The minimum optical phonon frequency and mean nearest-neighbour distance of crystals of three elements

The table below collects the minimum optical phonon frequency and mean nearest-neighbour distance of 7 crystals of three elements, all of them calculated with PBE in VASP.

```json
[
  {"crystal": "NaCuBr2", "structure": "P4/mmm", "min. optical phonon at Γ (cm⁻¹)": -77, "mean nearest-neighbour distance (Å)": 2.84},
  {"crystal": "K4NaCl5", "structure": "I4/m", "min. optical phonon at Γ (cm⁻¹)": -39, "mean nearest-neighbour distance (Å)": 3.02},
  {"crystal": "GeSnPb2", "structure": "P3m1", "min. optical phonon at Γ (cm⁻¹)": 15, "mean nearest-neighbour distance (Å)": 2.83},
  {"crystal": "LiAg2Sn", "structure": "Heusler", "min. optical phonon at Γ (cm⁻¹)": 81, "mean nearest-neighbour distance (Å)": 2.89},
  {"crystal": "HfSi3O8", "structure": "P2", "min. optical phonon at Γ (cm⁻¹)": 128, "mean nearest-neighbour distance (Å)": 1.79},
  {"crystal": "V2RuRe", "structure": "Heusler", "min. optical phonon at Γ (cm⁻¹)": 152, "mean nearest-neighbour distance (Å)": 2.62},
  {"crystal": "VNiSi", "structure": "half-Heusler", "min. optical phonon at Γ (cm⁻¹)": 269, "mean nearest-neighbour distance (Å)": 2.37}
]
```

The mean nearest-neighbour distance broadly moves against the minimum optical phonon frequency, so that crystals whose minimum optical phonon frequency is higher tend to have a mean nearest-neighbour distance that is smaller. The tendency does not hold everywhere. Compared with NaCuBr2, K4NaCl5 has the higher minimum optical phonon frequency (-39 cm⁻¹ against -77 cm⁻¹) but a mean nearest-neighbour distance that is larger, 3.02 Å against 2.84 Å. The highest minimum optical phonon frequency in the table belongs to VNiSi and the lowest to NaCuBr2, the two values being 269 cm⁻¹ and -77 cm⁻¹. In the table of phonon frequencies that follows, a negative entry stands for an imaginary frequency, and its presence indicates that the structure is not stable in the form considered here.